Below are calculated values of lattice parameter a and density for 14 crystals of space group P4/nmm. The calculations used PET-OMAD-S+D3(BJ) in UPET. The mean atomic mass needs no calculation. The formula fixes it.

```
crystal  a (Å)  density (g/cm³)  mean atomic mass (u)
Bi2S2O   3.900             7.99                   100
ZrSiTe   3.708             7.00                    82
LaIO     4.005             6.43                    94
LaOF     4.026             5.88                    58
BaIF     4.564             5.87                    94
BaHI     4.609             5.64                    88
BaBrF    4.421             5.50                    79
CaBiS2F  3.871             5.47                    66
BaClF    4.304             4.84                    64
SrClF    4.043             4.23                    47
CaClF    3.809             3.25                    32
Na2BrCl  4.013             2.94                    40
NaHS     5.243             1.83                    19
LiHO     3.467             1.63                     8
```

Sorting by density roughly sorts by mean atomic mass in the same direction. The match is not exact. Compare LaOF with BaBrF. The density of LaOF is higher, at 5.88 g/cm³ versus 5.50 g/cm³. Its mean atomic mass, at 58 u versus 79 u, is lower all the same. Density is mean atomic mass over volume per atom. For BaBrF, the heavier atoms are outweighed by the space they occupy. Its volume per atom is 23.754 Å³, against 16.357 Å³ for LaOF. This makes BaBrF the less dense crystal. Split the table into the 3 crystals that contain hydrogen and the rest. The mean density is 3.03 g/cm³ for the first group and 5.40 g/cm³ for the second. BaClF 4.84 g/cm³, BaBrF 5.50 g/cm³, BaIF 5.87 g/cm³: one element is replaced by the one below it in the same group. The density goes up every time. Bi2S2O has the highest density in the table, at 7.99 g/cm³. LiHO has the lowest, at 1.63 g/cm³.